The table lists the band gap on the k-point mesh and maximum atomic spin moment of 10 crystals that contain rubidium, calculated with r2SCAN in VASP. The structures had been relaxed with PBE+U before these calculations. Zero stands for any gap under 0.1 eV. Unlike the calculated columns, the mean atomic mass comes from the formula.

| crystal | structure | mean atomic mass (u) | gap on the k-point mesh (eV) | max. spin moment of an atom (μB) |
|---|---|---|---|---|
| RbV2CrO7 | P2/c | 31.94 | 1.53 | 2.83 |
| RbLi2MnO3 | Pmmn | 28.90 | 0.75 | 3.54 |
| Rb4Fe3HgF12 | R-3m | 46.90 | 0.00 | 3.78 |
| RbNiPbF7 | Cmcm | 48.43 | 1.11 | 1.76 |
| Rb2VSi3O9 | P6_3/m | 30.01 | 0.63 | 0.99 |
| Rb2CoC2O6 | Fdd2 | 31.81 | 1.85 | 2.66 |
| RbZnFeF6 | Imma | 35.63 | 2.15 | 4.27 |
| Rb3Mn2NiF9 | P6_3/mmc | 39.73 | 2.61 | 4.58 |
| Rb4Mg3NiF12 | Cmmm | 35.07 | 2.79 | 1.78 |
| Rb2Co2Ge2O7 | P-31m | 42.00 | 1.57 | 2.70 |

Of all entries, Rb4Mg3NiF12 has the largest band gap on the k-point mesh, at 2.79 eV, and Rb4Fe3HgF12 the smallest band gap on the k-point mesh, at 0.00 eV. Knowing the band gap on the k-point mesh of a crystal here says little about its maximum atomic spin moment.